The table below lists the densities of states near the Fermi level of 12 crystals that contain tantalum, calculated with rSCAN in VASP. Prior to the calculations, each structure was relaxed with PBEsol. The mean atomic mass is not a calculated result. It follows directly from the formula.

| crystal | structure | mean atomic mass (u) | DOS within 0.2 eV of the Fermi level (states/eV per atom) |
|---|---|---|---|
| TaNbAl6 | C2/m | 54.5 | 0.117 |
| TiTaSi4 | F222 | 56.9 | 0.241 |
| Ti2TaC2 | P6_3/mmc | 60.1 | 0.612 |
| Ti3TaSi3Ge | Pm | 60.2 | 0.544 |
| TaNb3N4 | Imm2 | 64.5 | 0.173 |
| TaVH | Cm | 77.6 | 0.600 |
| ZrTa2C3 | I4/mmm | 81.5 | 0.280 |
| ScTaGa2As2 | F222 | 85.9 | 0.359 |
| TaN | P-62m | 97.5 | 0.084 |
| TaW2N3 | R32 | 98.4 | 0.442 |
| TaBiSe4 | Cmmm | 117.6 | 0.167 |
| TaGe2Pb | P-4m2 | 133.4 | 0.590 |

At the top of the density of states near the Fermi level range sits Ti2TaC2 with 0.612 states/eV per atom. At the bottom is TaN with 0.084 states/eV per atom. No clear relation between density of states near the Fermi level and mean atomic mass shows up in this table. For TaVH and TaGe2Pb, density of states near the Fermi level is almost identical at 0.600 states/eV per atom and 0.590 states/eV per atom, whereas mean atomic mass differs clearly, at 77.6 u and 133.4 u.